**Volume per atom and band gap for crystals that contain calcium, as calculated**

For 9 crystals that contain calcium, the table gives the volume per atom and band gap. These are calculated values, obtained with LDA in GPAW.

\begin{tabular}{lrr}
\hline
crystal & volume per atom (Å³) & band gap (eV) \\
\hline
CaClF (half-Heusler) & 18.3 & 6.0 \\
Sr2CaTi3O9 (Cmmm) & 11.4 & 1.9 \\
CaZnO2 (P4/mmm) & 11.3 & 0.9 \\
SrCaPd4P4 (Cmmm) & 16.4 & 0.0 \\
CaIn3 (Cu3Au type) & 23.6 & 0.0 \\
Ca2CdPd2 (Immm) & 21.1 & 0.0 \\
Ca2Sb (I4/mmm) & 29.2 & 0.0 \\
CaPb3 (Cu3Au type) & 27.5 & 0.0 \\
Ca2AgPd2 (Immm) & 20.4 & 0.0 \\
\hline
\end{tabular}

The volume per atom ranges from 11.3 Å³ for CaZnO2 up to 29.2 Å³ for Ca2Sb. As a rule of thumb, a larger volume per atom goes with a smaller band gap in this table, with some exceptions. CaClF and CaZnO2 go against the tendency. Although the volume per atom of CaClF is larger (18.3 Å³ versus 11.3 Å³), its band gap is larger than that of CaZnO2 (6.0 eV versus 0.9 eV).

Keep in mind that LDA tends to give band gaps below those found in measurements.